Arsenic-doped crystals: change in volume per atom and distance to the site's neighbours

This table lists the change in volume per atom and distance to the site's neighbours of 12 arsenic-doped crystals, calculated with PBEsol in GPAW.

```
crystal     crystal structure                      defect  change in volume (%)  mean distance to neighbours (Å)
Te2S                       C2  As-doped, cell of 24 atoms                 −2.56                             2.32
TaTeF2                 P4/mmm  As-doped, cell of 32 atoms                 −0.99                             2.46
Cd2SnTeSe2               P3m1  As-doped, cell of 24 atoms                 −0.94                             2.83
CaSi2                    R-3m  As-doped, cell of 24 atoms                 −0.05                             2.51
GeS                      Pnma  As-doped, cell of 32 atoms                  0.01                             2.54
CdCuGe                   Ima2  As-doped, cell of 24 atoms                  0.20                             2.62
ZrSn3S8                  R-3m  As-doped, cell of 24 atoms                  0.29                             2.71
PbS2                   I4/mcm  As-doped, cell of 24 atoms                  0.47                             2.24
Si2Ge3                     Cm  As-doped, cell of 30 atoms                  0.51                             2.47
Si3GeC2                  P3m1  As-doped, cell of 24 atoms                  0.73                             2.07
GaInS3                    R32  As-doped, cell of 30 atoms                  1.43                             2.65
CuO                  P4_2/mmc  As-doped, cell of 32 atoms                  4.19                             2.25
```

Values of the distance to the site's neighbours lie between 2.07 Å, for As-doped Si3GeC2, and 2.83 Å, for As-doped Cd2SnTeSe2. In this table, the change in volume per atom and the distance to the site's neighbours show no clear relation.